## Density and mean nearest-neighbour distance of crystals of space group I4/mmm that contain nitrogen

Below are the density and mean nearest-neighbour distance for 6 crystals of space group I4/mmm that contain nitrogen, calculated with PBEsol as implemented in VASP 6.6.1.

| crystal | density (g/cm³) | mean nearest-neighbour distance (Å) |
|---|---|---|
| Zr2Nb3N5 | 8.009 | 2.187 |
| SrN2 | 4.322 | 1.663 |
| Ti2NbCN2 | 6.368 | 2.114 |
| Hf2N2O | 7.830 | 2.012 |
| BaN2 | 5.160 | 1.709 |
| CaN2 | 3.035 | 1.612 |

The density spans from 3.035 g/cm³ for CaN2 up to 8.009 g/cm³ for Zr2Nb3N5. Crystals with a larger mean nearest-neighbour distance tend to have a higher density as well, though the trend is not strict. The trend breaks for Ti2NbCN2 relative to Hf2N2O, where a larger mean nearest-neighbour distance (2.114 Å rather than 2.012 Å) comes with a density that is lower, namely 6.368 g/cm³ rather than 7.830 g/cm³. The density increases monotonically through CaN2 3.035 g/cm³, SrN2 4.322 g/cm³, BaN2 5.160 g/cm³, which differ only by one element moving down its group.